The values of elastic constant C33, elastic constant C44 and Young's modulus in the table come from PBEsol calculations in the unnamed code on 18 crystals that contain zirconium.

```
crystal,C33 (GPa),C44 (GPa),Young's modulus (GPa)
ZrTi2TaN4 (P4mm),601.0,126,424
ZrHf2TiN4 (P4mm),597.4,130,419
Zr2TiNbN4 (P-6m2),581.6,116,390
ZrHf2TaN4 (P3m1),558.0,139,429
ZrVN (P4/nmm),444.9,127,351
ZrHfCO (P3m1),394.8,98,325
Zr2Mo2SiC3 (P6_3mc),363.2,193,360
ZrZnN2 (P3m1),355.5,51,224
Mg2ZrTiO6 (P4/mmm),345.6,55,206
Ba2ZrNbO6 (P4/mmm),335.5,80,243
Ba3Zr2TiO9 (P-3m1),293.6,107,254
ZrAu2 (I4/mmm),293.1,69,102
ZrTiCo2Sb2 (P-4m2),290.8,70,210
Zr2WSi2 (P4/mbm),262.4,146,298
Zr2TiN (P6_3/mmc),252.9,57,180
ZrHfSi2S8 (I-4m2),234.5,48,113
Zr2InC (P6_3/mmc),233.1,80,217
ZrNbSn2O6 (R3m),151.0,57,107
```

The Young's modulus ranges from 102 GPa for ZrAu2 to 429 GPa for ZrHf2TaN4. Crystals with a higher elastic constant C33 mostly have a higher Young's modulus as well. Mg2ZrTiO6 and Zr2WSi2 run against this tendency: Mg2ZrTiO6 has the higher elastic constant C33 of the two (345.6 GPa against 262.4 GPa), yet its Young's modulus, 206 GPa, is lower than that of Zr2WSi2, 298 GPa.